**Computed distance to the site's neighbours and substitution energy across point defects in crystals that contain zirconium**

For 11 point defects in crystals that contain zirconium, the distance to the site's neighbours and substitution energy were calculated with r2SCAN using VASP. The results are given below.

| crystal | crystal structure | defect | mean distance to neighbours (Å) | substitution energy (eV) |
|---|---|---|---|---|
| Zr2Sn2Se3S5 | Cm | Cl-doped, cell of 24 atoms | 2.8013 | -0.94 |
| ZrV2 | cubic Laves | Ta-doped, cell of 24 atoms | 3.0080 | -0.46 |
| ZrGaCo2 | Heusler | Al-doped, cell of 32 atoms | 2.5949 | -0.36 |
| ZrW2 | cubic Laves | Nb-doped, cell of 24 atoms | 2.7264 | 0.30 |
| Zr3HfSi4S4 | I4mm | Cl-doped, cell of 24 atoms | 2.7632 | 0.83 |
| ZrMo2 | cubic Laves | Y-doped, cell of 24 atoms | 3.2133 | 0.92 |
| ZrOsP | P-62m | As-doped, cell of 27 atoms | 2.6192 | 0.95 |
| ZrRuP | P-62m | Sb-doped, cell of 27 atoms | 2.7983 | 2.20 |
| Zr2Ti2CN3 | R-3m | H-doped, cell of 32 atoms | 2.2835 | 2.57 |
| ZrTiCN | R3m | Si-doped, cell of 28 atoms | 2.4416 | 3.62 |
| ZrHfTiN3 | P3m1 | W-doped, cell of 24 atoms | 2.2456 | 3.71 |

As a rule, though with exceptions, the crystals with a larger distance to the site's neighbours have a lower substitution energy. The tendency does not hold for Sb-doped ZrRuP and Al-doped ZrGaCo2. Although Sb-doped ZrRuP has the larger distance to the site's neighbours, 2.7983 Å compared with 2.5949 Å, its substitution energy of 2.20 eV is higher than the -0.36 eV of Al-doped ZrGaCo2. The mean distance to the site's neighbours is 2.3236 Å among the 3 crystals that contain titanium and 2.8156 Å among the others. Cl-doped Zr2Sn2Se3S5 and Sb-doped ZrRuP match closely in distance to the site's neighbours (2.8013 Å, 2.7983 Å) but not in substitution energy (-0.94 eV, 2.20 eV). The defect energies refer to neutral defects and to exchange of atoms with the pure elements.